Table of elastic constant C44, bulk modulus and lattice parameter c for crystals of space group I-42d that contain selenium

Recorded below are the elastic constant C44, bulk modulus and lattice parameter c of 10 crystals of space group I-42d that contain selenium. Every value was calculated with PET-OMat-S using UPET 0.3.1.

\begin{tabular}{lrrr}
\hline
crystal & C44 (GPa) & bulk modulus (GPa) & c (Å) \\
\hline
HfSe2 & 6 & 7 & 10.89 \\
SnSe2 & 11 & 8 & 10.57 \\
GeSe2 & 14 & 14 & 9.53 \\
SiSe2 & 20 & 18 & 9.08 \\
GaAgSe2 & 23 & 50 & 11.24 \\
Hg2SeS & 24 & 44 & 12.26 \\
LiGaSe2 & 27 & 35 & 11.02 \\
MgZnSe2 & 29 & 50 & 11.70 \\
Zn2TeSe & 33 & 48 & 11.90 \\
Ga2SiSe & 44 & 55 & 11.62 \\
\hline
\end{tabular}

The elastic constant C44 and the bulk modulus broadly go together: crystals whose elastic constant C44 is higher mostly have a higher bulk modulus. A departure from this is found for LiGaSe2 and GaAgSe2. Although the elastic constant C44 of LiGaSe2 is higher (27 GPa versus 23 GPa), its bulk modulus is lower (35 GPa versus 50 GPa). Of the crystals in the table, Ga2SiSe has the highest bulk modulus, at 55 GPa, and HfSe2 the lowest, at 7 GPa.